# Listing of volume per atom and formation energy for crystals of three elements

We calculate volume per atom and formation energy for 14 crystals of three elements with SevenNet-l3i5, using SevenNet 0.13.0, and list them below. The atomic mass column needs no calculation. Each value derives from the formula.

```
crystal                    volume per atom (Å³)  formation energy (eV/atom)  mean atomic mass (u)
CaFeH3 (cubic perovskite)                  8.75                       -0.30                  19.8
CdCO3 (R-3c)                              12.06                       -1.37                  34.5
CoNi3Si8 (I4/mmm)                         13.15                       -0.40                  38.3
BaCO3 (Pnma)                              17.54                       -2.25                  39.5
NaIO3 (P2_13)                             16.42                       -0.94                  39.6
AlGa4P5 (Imm2)                            20.82                       -0.47                  46.1
CaNi2Si (P6_3/mmc)                        16.83                       -0.56                  46.4
Ce2SnO6 (P-3m1)                           12.92                       -2.73                  55.0
In2CdO4 (spinel)                          14.48                       -1.46                  58.0
HfMo2C3 (P-3m1)                           11.08                       -0.31                  67.7
Hf4Cr3N7 (C2/m)                           10.63                       -1.16                  69.1
GaCu6Sn (Pmm2)                            13.48                       -0.05                  71.2
Tl3AsSe3 (R3m)                            31.70                       -0.33                 132.1
TbInAu2 (Heusler)                         21.63                       -0.72                 166.9
```

Sorted by mean atomic mass, the crystals show no clear pattern in formation energy. Splitting the table gives a mean formation energy of -1.75 eV/atom for the 5 crystals that contain oxygen and -0.48 eV/atom for the rest.